**Calculated minimum direct gap and effective electron mass of crystals that contain lead**

The minimum direct gap and effective electron mass of 6 crystals that contain lead are listed in the table below. All values were calculated with LDA (VWN) in FLEUR. The crystal structures had previously been relaxed with PBE.

\begin{tabular}{lrr}
\hline
crystal & minimum direct gap (eV) & electron mass (mₑ) \\
\hline
Mg3PbF8 (Pm-3m) & 4.797 & 0.8 \\
FePb2H6 (Fm-3m) & 0.679 & 0.6 \\
Zn5PbS6 (P3m1) & 1.207 & 0.9 \\
Sr3PbF8 (Pm-3m) & 5.521 & 1.0 \\
Ca3PbF8 (Pm-3m) & 5.465 & 1.1 \\
CsPbBr3 (cubic perovskite) & 1.639 & 0.2 \\
\hline
\end{tabular}

In most cases, the minimum direct gap is larger where the effective electron mass is larger. The tendency does not hold for FePb2H6 and CsPbBr3. With an effective electron mass of 0.6 mₑ, FePb2H6 exceeds CsPbBr3 (0.2 mₑ), but its minimum direct gap, 0.679 eV, is smaller than that of CsPbBr3, 1.639 eV. The minimum direct gap is largest for Sr3PbF8 (5.521 eV) and smallest for FePb2H6 (0.679 eV).